So what's in the table: 6 crystals that contain germanium, with minimum direct gap, volume per atom and minimum optical phonon frequency for each, worked out using rev-vdW-DF2 in CP2K 2026.2.

| crystal | structure | minimum direct gap (eV) | volume per atom (Å³) | min. optical phonon at Γ (cm⁻¹) |
|---|---|---|---|---|
| CsGeBr3 | cubic perovskite | 0.713 | 34.4 | -71 |
| GeSnTe2 | R3m | 0.602 | 31.1 | 60 |
| Ge2Sn2TeSe3 | Pm | 0.538 | 28.2 | 27 |
| SiGe | P3m1 | 0.467 | 22.0 | 55 |
| SiGe | wurtzite | 0.430 | 22.1 | 70 |
| GeSnSe2 | R3m | 0.319 | 26.0 | 52 |

There's a general trend here: the larger the volume per atom, the larger the minimum direct gap, more or less. GeSnSe2 and SiGe (P3m1) don't follow the trend. The volume per atom of GeSnSe2 is 26.0 Å³, that of SiGe (P3m1) 22.0 Å³, yet GeSnSe2 has the smaller minimum direct gap: 0.319 eV against 0.467 eV. CsGeBr3 has the largest volume per atom here, 34.4 Å³. At the other end is SiGe (P3m1), with 22.0 Å³. So the negative numbers in the table aren't real negative frequencies. They mark imaginary ones, which means this form of the structure isn't stable.